**Calculated maximum shift of a host atom, defect formation energy and outward shift of the neighbours for point defects in crystals that contain arsenic**

Here we compare maximum shift of a host atom, defect formation energy and outward shift of the neighbours for 10 point defects in crystals that contain arsenic. The values come from calculations with PET-OMat-S, run in UPET 0.3.1.

| crystal | crystal structure | defect | max. shift of a host atom (Å) | defect formation energy (eV) | mean outward shift of neighbours (Å) |
|---|---|---|---|---|---|
| TiCoAs | half-Heusler | As vacancy, cell of 23 atoms | 0.03 | 5.2 | 0.029 |
| Al4GaAs4P | R3m | As vacancy (site 3 of 4), cell of 39 atoms | 0.33 | 3.6 | -0.173 |
| GaAs | Cmc2_1 | As vacancy, +1% biaxial strain in the (10-10) plane, cell of 31 atoms | 0.38 | 2.9 | -0.179 |
| AlGa5Sb2As4 | Cm | Ga vacancy (site 4 of 5), cell of 23 atoms | 0.16 | 2.8 | -0.126 |
| AlGa2In2As5 | R3m | Al-on-As antisite (next to 1 Al and 3 In), cell of 40 atoms | 0.17 | 2.2 | 0.052 |
| Na2LiGaAs2 | Cmce | As vacancy (site 2 of 2), cell of 23 atoms | 0.17 | 2.1 | -0.061 |
| BAs | zinc blende | B vacancy, cell of 31 atoms | 0.04 | 2.1 | -0.044 |
| Ga3AsP2 | Cm | Ga-on-As antisite (site 2 of 2), cell of 36 atoms | 0.09 | 2.1 | -0.004 |
| Ga5InAs5P | P3m1 | Ga vacancy (site 5 of 5), cell of 35 atoms | 2.18 | 1.8 | -0.585 |
| As2Te3 | – | Te vacancy (site 2 of 2), sheet, cell of 29 atoms | 1.11 | 0.6 | -0.376 |

There is a tendency here. Crystals with a larger outward shift of the neighbours mostly show a smaller maximum shift of a host atom. Take the Al-on-As antisite in AlGa2In2As5 and the B vacancy in BAs. The Al-on-As antisite in AlGa2In2As5 has the larger outward shift of the neighbours, 0.052 Å against -0.044 Å. But its maximum shift of a host atom is larger, 0.17 Å against 0.04 Å. The Al-on-As antisite in AlGa2In2As5 has the largest outward shift of the neighbours in the table, at 0.052 Å. The Ga vacancy in Ga5InAs5P has the smallest outward shift of the neighbours, at -0.585 Å.

All defects here are neutral. Energies refer to atoms exchanged with the pure elements.